# Data set of crystals that contain nitrogen: densities of states near the Fermi level

The table below gives densities of states near the Fermi level for 8 crystals that contain nitrogen, calculated with LAK using VASP. The structures used here are not relaxed with the same method. They were relaxed earlier with PBEsol. Unlike the other columns, the mean atomic mass does not come from the calculations but from the formula of each crystal.

| crystal | structure | mean atomic mass (u) | DOS within 0.2 eV of the Fermi level (states/eV per atom) |
|---|---|---|---|
| Sc2WN2O2 | P-6m2 | 47.7 | 0.33 |
| Zr2Nb3CN4 | Immm | 52.9 | 0.39 |
| Ti2WN3 | Immm | 53.6 | 0.42 |
| NbMoN2 | Pmm2 | 54.2 | 0.38 |
| MoN | P6_3/mmc | 55.0 | 0.35 |
| TaVN2 | P3m1 | 65.0 | 0.29 |
| Hf2Nb3CN4 | Immm | 70.4 | 0.38 |
| ZrHf2Nb2N5 | Immm | 70.4 | 0.44 |

ZrHf2Nb2N5 has the highest density of states near the Fermi level in the table, at 0.44 states/eV per atom. The lowest density of states near the Fermi level belongs to TaVN2, at 0.29 states/eV per atom. Within this set, there is no clear link between mean atomic mass and density of states near the Fermi level. Of the crystals in the table, 4 contain niobium. Their density of states near the Fermi level averages 0.40 states/eV per atom, while the other crystals average 0.35 states/eV per atom.